The following table gives the outward shift of the neighbours, maximum shift of a host atom, defect formation energy and density of states near the Fermi level of 11 point defects in crystals that contain germanium. The values are results of r2SCAN calculations carried out in the unnamed code.

```
crystal,crystal structure,defect,mean outward shift of neighbours (Å),max. shift of a host atom (Å),defect formation energy (eV),DOS within 0.4 eV of the Fermi level (states/eV per atom)
Si3Ge7C4,R3m,"Ge-on-Si antisite (next to 3 Ge and 1 Si), cell of 42 atoms",0.04,0.0,0.226,0.139
SiGe2Pb,P3m1,"Si-on-Ge antisite (next to 1 Pb and 3 Si), cell of 32 atoms",-0.04,0.0,0.199,0.117
Ti8Si7Ge,Pmmm,"Si vacancy (site 1 of 5), cell of 31 atoms",-0.03,0.1,2.021,0.613
Ti8Si5Ge3,P2/m,"Si vacancy (site 4 of 4), cell of 31 atoms",-0.02,0.1,2.000,0.597
Si8Ge5Sn,R3m,"Sn-on-Ge antisite (site 1 of 5), cell of 42 atoms",0.14,0.1,0.465,0.077
Ge3Sn,Fmm2,"Sn-on-Ge antisite (next to 2 Ge and 2 Sn), cell of 32 atoms",0.13,0.2,0.415,0.067
Ge2Sn3,R-3m,"Ge-on-Sn antisite (next to 3 Ge and 1 Sn), cell of 30 atoms",-0.13,0.2,0.152,0.062
Zr3Ti3SiGe2,P-62m,"Ti vacancy, cell of 26 atoms",-0.02,0.2,3.187,0.778
ThRu2Ge2,I4/mmm,"Ru-on-Th antisite, cell of 25 atoms",0.01,0.2,5.111,0.468
CaAu2Ge2,I4/mmm,"Ca-on-Au antisite, cell of 25 atoms",0.23,0.2,-0.442,0.284
SiGe,C2/c,"Ge vacancy, cell of 31 atoms",-0.38,1.2,1.923,0.179
```

Sorting the table by defect formation energy shows the density of states near the Fermi level increasing for the most part. An exception is the Sn-on-Ge antisite in Si8Ge5Sn: its defect formation energy is higher than that of the Ca-on-Au antisite in CaAu2Ge2 (0.465 eV against −0.442 eV), yet its density of states near the Fermi level is lower (0.077 states/eV per atom against 0.284 states/eV per atom).

The defects considered carry no charge. Their energies are stated for atoms exchanged with the pure elements.